For 9 crystals of space group Fm-3m, the table lists degrees of spin polarisation near the Fermi level. These are calculated values, obtained with PBEsol in FLEUR. For the geometries, I used structures that had been relaxed with PBE beforehand. The mean atomic masses come straight from the chemical formulae rather than from the calculations.

```
crystal,mean atomic mass (u),degree of spin polarisation (%)
Y2MnFeO6,38,77.6
Sr2MnCoO6,39,10.0
Ba2TiRuO6,52,72.3
Ba2CoMoO6,53,100.0
Ba2RuSnO6,59,86.2
GaFe3,59,43.5
Fe3Sn,72,42.5
Ni3Pt,93,44.3
K3ErI6,105,92.0
```

Of all the crystals here, Ba2CoMoO6 has the highest degree of spin polarisation near the Fermi level (100.0 %) and Sr2MnCoO6 the lowest (10.0 %). As far as this table goes, knowing the degree of spin polarisation near the Fermi level of a crystal tells you little about its mean atomic mass.